Below are band gap and electron affinity of 8 films with (010) faces. All values were calculated with HSE06@PBE in GPAW. Before these runs, each structure was relaxed with PBEsol.

```
crystal          crystal structure    film  band gap (eV)  electron affinity (eV)
Al2In3SbP4(010)                 Cm   6.2 Å          1.114                     4.5
Ge4Te2SeS(010)                  Cm  10.0 Å          0.995                     3.9
Al2Ga3As5(010)                  Cm   8.1 Å          1.705                     3.8
Al2AsP(010)                 Pmc2_1  13.6 Å          2.050                     3.7
AgPS3(010)                    C2/m  13.5 Å          2.599                     3.6
Ba2LaTaO6(010)                C2/m   6.1 Å          3.696                     2.0
SrSnO2(010)                 P2_1/m   8.9 Å          2.822                     1.7
Li4BrCl3(010)                 C2/m   9.1 Å          5.876                     1.4
```

On the whole, electron affinity runs against band gap: the larger the band gap, the smaller the electron affinity, with exceptions. Compare Al2In3SbP4(010) and Ge4Te2SeS(010). Al2In3SbP4(010) has a larger band gap (1.114 eV vs 0.995 eV), but its electron affinity is larger: 4.5 eV vs 3.9 eV.

Band gap is largest for Li4BrCl3(010) (5.876 eV) and smallest for Ge4Te2SeS(010) (0.995 eV). For the 3 crystals that contain aluminium, mean band gap is 1.623 eV. For all others it is 3.198 eV.